## Crystals that contain copper and their elastic constant C44, elastic constant C12, Young's modulus and transverse speed of sound

The table lists 7 crystals that contain copper. For each, it gives the elastic constant C44, elastic constant C12, Young's modulus and transverse speed of sound. All values were calculated with BEEF-vdW in VASP.

```
crystal      structure  C44 (GPa)  C12 (GPa)  Young's modulus (GPa)  transverse speed of sound (km/s)
TlCuS2           P-4m2      26.64      25.56                     51                               1.8
BaSrCu2S2F2       P4mm      31.17      27.19                     70                               2.3
CuInS2           P-4m2      33.02      29.26                     64                               2.3
AlCuTe2          I-42d      31.23      36.12                     59                               2.1
Ti3Cu            Pm-3n      40.55      71.54                    133                               3.0
Hf3CuN4          Pm-3m     123.22     137.63                    351                               3.4
TaCuRu2        Heusler     117.55     196.06                    204                               2.4
```

The Young's modulus tends to follow the transverse speed of sound. Crystals whose transverse speed of sound is higher mostly have a Young's modulus that is higher. An exception is Ti3Cu compared with TaCuRu2. Its transverse speed of sound is higher: 3.0 km/s versus 2.4 km/s. Its Young's modulus is lower: 133 GPa versus 204 GPa.

The mean transverse speed of sound is 2.1 km/s for the 3 crystals that contain sulfur. It is 2.7 km/s for the remaining ones. Hf3CuN4 has the highest transverse speed of sound in the table, at 3.4 km/s. TlCuS2 has the lowest, at 1.8 km/s.